A table of density and mean nearest-neighbour distance for crystals of space group F-43m

Using SevenNet with SevenNet-l3i5, the density and mean nearest-neighbour distance were calculated for 13 crystals of space group F-43m, and the table below gives the values.

<table>
<tr><th>crystal</th><th>density (g/cm³)</th><th>mean nearest-neighbour distance (Å)</th></tr>
<tr><td>ZrHfW4</td><td>14.92</td><td>2.86</td></tr>
<tr><td>Li2PdSb</td><td>6.17</td><td>2.77</td></tr>
<tr><td>InCu2Au</td><td>11.32</td><td>2.76</td></tr>
<tr><td>TiZnGaIr</td><td>10.71</td><td>2.66</td></tr>
<tr><td>GaNiCuAg</td><td>9.07</td><td>2.61</td></tr>
<tr><td>Au8S</td><td>14.59</td><td>2.59</td></tr>
<tr><td>ZrNi4Ag</td><td>9.01</td><td>2.55</td></tr>
<tr><td>VFeCoGe</td><td>8.29</td><td>2.49</td></tr>
<tr><td>KCaZrBiO6</td><td>5.34</td><td>2.27</td></tr>
<tr><td>BaSrYTaO6</td><td>6.42</td><td>2.23</td></tr>
<tr><td>BaNiWSnO6</td><td>7.42</td><td>2.15</td></tr>
<tr><td>Mg4SiSnO8</td><td>4.11</td><td>1.89</td></tr>
<tr><td>TiNi4SiO8</td><td>5.14</td><td>1.84</td></tr>
</table>

At one end of the range lies ZrHfW4, with a mean nearest-neighbour distance of 2.86 Å. At the other lies TiNi4SiO8, with 1.84 Å. A tendency can be seen for the mean nearest-neighbour distance to be larger in crystals whose density is higher. Against this trend, Au8S has a higher density than Li2PdSb (14.59 g/cm³ and 6.17 g/cm³), but a mean nearest-neighbour distance that is smaller, 2.59 Å as opposed to 2.77 Å. Further, the mean nearest-neighbour distance of BaNiWSnO6 (2.15 Å) is smaller than that of KCaZrBiO6 (2.27 Å), even though BaNiWSnO6 has the higher density of the two, with 7.42 g/cm³ against 5.34 g/cm³.

Calculations of this kind do not show whether all of these crystals can be made, and some of them exist only on paper.